## The mean nearest-neighbour distance and density of crystals that contain vanadium from calculation

The following table gives 10 crystals that contain vanadium together with their mean nearest-neighbour distance and density, as obtained from AM05 calculations run in Quantum ESPRESSO 7.5. Do not mistake the mean atomic mass for a computed property, because it comes straight from the formula of each crystal.

```
crystal               mean nearest-neighbour distance (Å)  mean atomic mass (u)  density (g/cm³)
VOsSb (half-Heusler)                                 2.60                 121.0           11.115
VFeBi (half-Heusler)                                 2.53                 105.3           10.490
VRuSb (half-Heusler)                                 2.58                  91.3            8.563
VFeSb (half-Heusler)                                 2.47                  76.2            8.146
Sr2VReS6 (Fm-3m)                                     2.51                  60.5            4.995
BiVO4 (I4_1/amd)                                     1.83                  54.0            6.236
Sr2VReO6 (Fm-3m)                                     2.09                  50.8            7.219
VFeP (half-Heusler)                                  2.28                  45.9            6.248
YV2BiO8 (I-4m2)                                      1.82                  44.0            5.283
NbVN2 (P-6m2)                                        2.11                  43.0            7.495
```

At one end of the range is VOsSb, whose mean nearest-neighbour distance is largest in the table at 2.60 Å, and at the other end is YV2BiO8, whose mean nearest-neighbour distance is smallest, at 1.82 Å. A higher mean atomic mass and a larger mean nearest-neighbour distance tend to go together in these crystals, even if not every crystal fits the pattern. Not every pair follows this pattern. Compare BiVO4 and VFeP: BiVO4 has the higher mean atomic mass, 54.0 u to 45.9 u, and still its mean nearest-neighbour distance, 1.83 Å, is smaller than the 2.28 Å of VFeP.

Not every crystal in this list is necessarily one that can be made. Calculations of this kind cannot settle that question, and some of the crystals exist only on paper.